I calculated the density, mean nearest-neighbour distance and formation energy of 12 crystals of three elements with LDA in VASP 6.6.1, and the table below lists the results.

| crystal | density (g/cm³) | mean nearest-neighbour distance (Å) | formation energy (eV/atom) |
|---|---|---|---|
| TaVGe (P3m1) | 10.737 | 2.541 | 0.0848 |
| Nb4ZnPt (C2/m) | 10.703 | 2.773 | -0.1035 |
| MnFeCo (P3m1) | 9.631 | 2.371 | -0.0542 |
| InAuO (Cmme) | 9.612 | 2.100 | -0.3984 |
| V6SnPb (Pm-3) | 8.956 | 2.457 | 0.0540 |
| Ti3TaSi4 (Pmmm) | 6.389 | 2.570 | -0.5402 |
| V3CN2 (R32) | 6.363 | 2.043 | -1.1380 |
| Ti4MoN5 (P-6m2) | 6.315 | 2.102 | -1.6790 |
| Al2PdGe2 (P-3m1) | 5.842 | 2.591 | -0.1407 |
| HfTi7Si8 (Cm) | 5.278 | 2.459 | -0.8529 |
| ZrTi3Si4 (Pmmm) | 4.904 | 2.608 | -0.6054 |
| Ca4SiI4 (P-43m) | 3.229 | 3.006 | -1.1232 |

As a rule, a higher formation energy goes with a higher density in this table. ZrTi3Si4 does not fit this: its formation energy is higher than that of V3CN2 (-0.6054 eV/atom against -1.1380 eV/atom), yet its density is lower (4.904 g/cm³ against 6.363 g/cm³). I see the same kind of exception for V6SnPb and Nb4ZnPt. With 0.0540 eV/atom, V6SnPb has a higher formation energy than Nb4ZnPt with -0.1035 eV/atom, but its density of 8.956 g/cm³ is lower than the 10.703 g/cm³ of Nb4ZnPt. I get a mean density of 4.950 g/cm³ for the 4 crystals that contain silicon and 8.520 g/cm³ for the remaining ones. Of all entries, TaVGe comes out with the highest density (10.737 g/cm³), while Ca4SiI4 has the lowest (3.229 g/cm³).